For this entry we calculated the minimum direct gaps of 11 crystals that contain sulfur, using LDA as implemented in GPAW. The atomic positions and cell shapes used here were obtained earlier with PBEsol. We list the mean atomic mass for reference only, since it comes from the formula and not from the calculations.

```
crystal               mean atomic mass (u)  minimum direct gap (eV)
In2HgS4 (spinel)                        80                      0.6
Zn6Cd2Se3S5 (P3m1)                      63                      0.6
AlCuTeS (I2_12_12_1)                    63                      0.7
SrSnS3 (Pnma)                           61                      0.9
Cd5PbS6 (P3m1)                          80                      1.0
MgCd2SeS2 (I-4m2)                       65                      1.2
LiAg3S2 (Ibam)                          66                      1.4
MgCdSeS (R3m)                           62                      1.4
CsS3Cl (R3m)                            53                      1.7
Mg6TeSeS4 (P3)                          40                      2.4
LiZnPS4 (I-4)                           33                      2.9
```

There is a rough trend in the table: a larger minimum direct gap mostly comes with a lower mean atomic mass. An exception to watch for is Cd5PbS6. Its minimum direct gap of 1.0 eV is above the 0.6 eV of Zn6Cd2Se3S5, and still its mean atomic mass (80 u) is higher than that of Zn6Cd2Se3S5 (63 u).